Point defects in crystals that contain copper: calculated defect formation energy and density of states near the Fermi level

The following table gives calculated defect formation energy and density of states near the Fermi level for 14 point defects in crystals that contain copper. The calculations used PBEsol and were carried out in VASP 6.6.1.

```
crystal	crystal structure	defect	defect formation energy (eV)	DOS within 0.4 eV of the Fermi level (states/eV per atom)
Ti2AlCu	Pmmm	Ti-on-Al antisite, cell of 32 atoms	1.149	0.99
CoCu	R-3m	Co vacancy, cell of 31 atoms	1.441	0.96
CoCuAg2	Cm	Cu vacancy (next to 5 Ag, 2 Co and 5 Cu), cell of 23 atoms	1.123	0.95
Ni4CuAuSn2	R-3m	Au vacancy, cell of 31 atoms	1.055	0.56
ZnCuS2	P3m1	Zn-on-Cu antisite, +2% biaxial strain in the (0001) plane, cell of 36 atoms	-1.261	0.47
ZrCu5	F-43m	Zr vacancy, cell of 23 atoms	3.266	0.47
SrCu2As2	I4/mmm	As-on-Cu antisite, cell of 25 atoms	1.441	0.33
Cu2As	P4/nmm	As vacancy, cell of 23 atoms	1.533	0.32
Cu2AuSn3	P6_3/mmc	Au-on-Cu antisite, cell of 36 atoms	-0.192	0.32
Al3NiCuPt	P4mm	Al-on-Cu antisite, cell of 24 atoms	1.170	0.31
AlCu6Ag7	Pm	Ag vacancy (next to 8 Ag, 2 Al and 2 Cu), cell of 27 atoms	0.805	0.30
Al2CuRh	Pmm2	Rh vacancy (site 3 of 3), cell of 23 atoms	2.035	0.30
Al6Cu5Rh	Pmmm	Al-on-Cu antisite (next to 8 Al, 5 Cu and 1 Rh), cell of 24 atoms	1.255	0.24
NaCu4S4	P-3m1	S-on-Cu antisite (3-fold site), cell of 36 atoms	1.931	0.24
```

The highest defect formation energy in the table belongs to the Zr vacancy in ZrCu5, and the lowest defect formation energy belongs to the Zn-on-Cu antisite in ZnCuS2. Comparing the density of states near the Fermi level column with the defect formation energy column, we find no clear pattern between the two. We consider neutral defects only, and the energies assume atoms are exchanged with the pure elements.